Table of elastic constant C12, elastic constant C33 and minimum optical phonon frequency for crystals that contain carbon

Using VASP and PBEsol, the elastic constant C12, elastic constant C33 and minimum optical phonon frequency were calculated for 12 crystals that contain carbon, as listed in the table below.

```
crystal   structure  C12 (GPa)  C33 (GPa)  min. optical phonon at Γ (cm⁻¹)
V2W3C5        P-6m2      227.6        864                               79
TaMoC2        P-6m2      228.3        828                              160
Si2GeC3      P6_3mc      108.2        521                              102
HfTi2CN2       P3m1      138.0        500                              145
MoSiC2       P6_3mc      154.1        454                               76
VMoC            R3m      138.5        446                              210
TiAlC2       P4/mmm      167.8        387                              213
LaC2         I4/mmm       93.3        378                              289
Al4C3          R-3m      120.5        371                              168
Al2CO           R3m      141.9        233                              186
AuC6         P6/mmm      120.6         18                              -57
Li2As2C      I4/mmm       10.2         16                               40
```

LaC2 has the highest minimum optical phonon frequency in the table, at 289 cm⁻¹, and AuC6 the lowest, at -57 cm⁻¹. The minimum optical phonon frequency and the elastic constant C12 vary largely independently of each other across the table. A quick guide to reading the table: any frequency listed with a minus sign is really imaginary, and an imaginary frequency tells us the structure isn't stable in this form.